The table lists outward shift of the neighbours, defect formation energy and maximum shift of a host atom for 8 point defects in crystals that contain oxygen. I calculated every value with PET-OMat-S, running UPET.

<table>
<tr><th>crystal</th><th>crystal structure</th><th>defect</th><th>mean outward shift of neighbours (Å)</th><th>defect formation energy (eV)</th><th>max. shift of a host atom (Å)</th></tr>
<tr><td>ZnO</td><td>zinc blende</td><td>O vacancy, cell of 31 atoms</td><td>−0.17</td><td>0.817</td><td>0.165</td></tr>
<tr><td>SnO2</td><td>P4_2/mnm</td><td>O vacancy, cell of 23 atoms</td><td>−0.06</td><td>1.491</td><td>0.116</td></tr>
<tr><td>SnSiO4</td><td>P-42_1m</td><td>Sn-on-Si antisite, cell of 24 atoms</td><td>0.18</td><td>3.306</td><td>0.229</td></tr>
<tr><td>ScGaO3</td><td>R32</td><td>Ga-on-Sc antisite, cell of 40 atoms</td><td>−0.07</td><td>4.195</td><td>0.107</td></tr>
<tr><td>In2CuO4</td><td>spinel</td><td>In vacancy, cell of 27 atoms</td><td>0.20</td><td>5.762</td><td>0.497</td></tr>
<tr><td>BaTiO3</td><td>Pmm2</td><td>Ba vacancy, +1.5% biaxial strain in the (100) plane, cell of 29 atoms</td><td>0.04</td><td>8.285</td><td>0.140</td></tr>
<tr><td>Ba2ZrTiO6</td><td>Fm-3m</td><td>Ti vacancy, cell of 39 atoms</td><td>0.12</td><td>14.758</td><td>0.121</td></tr>
<tr><td>Zr3HfO8</td><td>P1</td><td>Zr vacancy (site 3 of 3), cell of 35 atoms</td><td>0.20</td><td>16.162</td><td>0.618</td></tr>
</table>

Where the outward shift of the neighbours is larger, the maximum shift of a host atom tends to be larger too. Against this, the O vacancy in SnO2 has a larger outward shift of the neighbours than the O vacancy in ZnO (−0.06 Å against −0.17 Å), while its maximum shift of a host atom is smaller: 0.116 Å against 0.165 Å.

For the defects, I assumed neutral charge, with energies given for exchange of atoms with the pure elements.